Below are 12 crystals that contain carbon with their c-axis phonon-limited resistivity at 300 K, minimum optical phonon frequency and Drude plasma energy. Every value comes from an r2SCAN calculation in the unnamed code.

```
crystal  structure  c-axis phonon-limited resistivity at 300 K (μΩ cm)  min. optical phonon at Γ (cm⁻¹)  Drude plasma energy (eV)
WC         WC type                                                12.7                           568.91                     3.123
MoC        WC type                                                10.1                           514.64                     4.178
HfTiC2      P4/mmm                                                17.5                           220.13                     3.619
Zr2CN       P4/mmm                                                13.2                           212.81                     6.177
HfTiC2        R-3m                                                13.1                           194.28                     3.741
ScNbC2        R-3m                                                25.8                           186.28                     3.411
TiTaC2        R-3m                                                15.4                           180.69                     6.329
HfNbCN        P3m1                                                18.3                           161.67                     3.121
WMoC           R3m                                                18.2                           135.58                     6.266
TiNb2C3      P-3m1                                                21.9                           121.92                     6.179
Hf2TiC3      P-3m1                                                13.5                           120.46                     3.723
TaAlC2        R-3m                                                32.6                           110.02                     4.604
```

- As a rule, though not without exceptions, a higher minimum optical phonon frequency goes with a lower c-axis phonon-limited resistivity at 300 K in this table.
- Compare ScNbC2 with Hf2TiC3: a higher minimum optical phonon frequency for ScNbC2 (186.28 cm⁻¹ against 120.46 cm⁻¹) comes with a higher c-axis phonon-limited resistivity at 300 K (25.8 μΩ cm against 13.5 μΩ cm).
- The highest c-axis phonon-limited resistivity at 300 K belongs to TaAlC2 (32.6 μΩ cm), the lowest c-axis phonon-limited resistivity at 300 K to MoC (10.1 μΩ cm).